For each of 14 films with (11-20) faces that contain oxygen, the maximum atomic spin moment and surface energy were calculated with PBEsol, using VASP, and are entered in the table.

| crystal | crystal structure | film | max. spin moment of an atom (μB) | surface energy (J/m²) |
|---|---|---|---|---|
| Gd2O3(11-20) | P-3m1 | 7.4 Å | 6.776 | 1.350 |
| Gd2SeO2(11-20) | P-3m1 | 5.8 Å | 6.776 | 1.092 |
| LaGdO3(11-20) | P3m1 | 5.7 Å | 6.773 | 1.234 |
| KGdO2(11-20) | R-3m | 5.2 Å | 6.764 | 1.216 |
| MnAsO3(11-20) | R3m | 10.9 Å | 3.697 | 0.648 |
| CoAs2O6(11-20) | P-31m | 7.2 Å | 2.568 | 1.194 |
| ZnCoSO(11-20) | P3m1 | 3.4 Å | 2.382 | 0.297 |
| Mn2ZnO6(11-20) | P-31m | 9.6 Å | 2.373 | 0.874 |
| NiP2O6(11-20) | P-31m | 9.0 Å | 1.612 | 1.321 |
| La2CoCuO6(11-20) | R-3 | 10.9 Å | 1.562 | 1.032 |
| CoPdO2(11-20) | R-3m | 5.6 Å | 1.431 | 1.706 |
| MgNiO2(11-20) | R-3m | 6.0 Å | 1.332 | 2.014 |
| LaCeO3(11-20) | P3m1 | 3.9 Å | 0.786 | 0.913 |
| TiSbO3(11-20) | R3m | 8.5 Å | 0.368 | 0.285 |

For the 4 entries that contain gadolinium, the mean maximum atomic spin moment comes to 6.772 μB, against 1.811 μB for the others. In this table the maximum atomic spin moment and the surface energy show no clear relation.